Calculated formation energy, Debye temperature and mean nearest-neighbour distance of crystals that contain tantalum

Calculated formation energy, Debye temperature and mean nearest-neighbour distance for 7 crystals that contain tantalum. Method: PET-OMat-S. Code: UPET 0.3.1.

```
crystal,formation energy (eV/atom),elastic Debye temperature (K),mean nearest-neighbour distance (Å)
TaVN2 (P-6m2),-1.1600,694.5,2.14
Ta2CrCN2 (P-6m2),-0.6118,564.2,2.16
HfTa4NbC4 (C2/m),-0.7075,442.7,2.20
Ta3NbN4 (C2/m),-1.0986,549.4,2.21
Ta3Nb3P2N4 (P1),-0.7730,498.8,2.28
Ti2Ta2Al5Ni (P4mm),-0.3939,425.9,2.73
TaW2Mo2 (C2/m),-0.0756,350.6,2.74
```

As mean nearest-neighbour distance goes up, Debye temperature mostly goes down. A few rows do not fit. One case that does not fit: Ta3NbN4 against HfTa4NbC4. The mean nearest-neighbour distance of Ta3NbN4 is larger (2.21 Å against 2.20 Å). Its Debye temperature is higher (549.4 K against 442.7 K).